Films with (0001) faces: density of states near the Fermi level and surface energy

Calculations with PBEsol in ABINIT gave the density of states near the Fermi level and surface energy of 8 films with (0001) faces. The table below shows the results.

| crystal | crystal structure | film | DOS within 0.2 eV of the Fermi level (states/eV per atom) | surface energy (J/m²) |
|---|---|---|---|---|
| Cd(0001) | hcp | 13.2 Å | 0.2 | 0.324 |
| Ag(0001) | R-3m | 21.0 Å | 0.3 | 0.998 |
| Pt2Si3(0001) | P6_3/mmc | 18.0 Å | 0.3 | 1.340 |
| Li(0001) | hcp | 15.0 Å | 0.5 | 0.525 |
| MgAl2(0001) | CdI2 type | 7.2 Å | 0.6 | 1.043 |
| IrRu2(0001) | CdI2 type | 6.6 Å | 1.0 | 3.011 |
| Rh(0001) | hcp | 6.5 Å | 2.1 | 2.455 |
| Sc(0001) | hcp | 12.7 Å | 2.5 | 1.405 |

Crystals with a higher surface energy mostly have a higher density of states near the Fermi level as well. IrRu2(0001) goes against this tendency when set beside Sc(0001). Its surface energy is higher (3.011 J/m² against 1.405 J/m²). Its density of states near the Fermi level is lower (1.0 states/eV per atom against 2.5 states/eV per atom). The surface energy of IrRu2(0001) is 3.011 J/m². This is the highest value in the table. The surface energy of Cd(0001) is the lowest, at 0.324 J/m².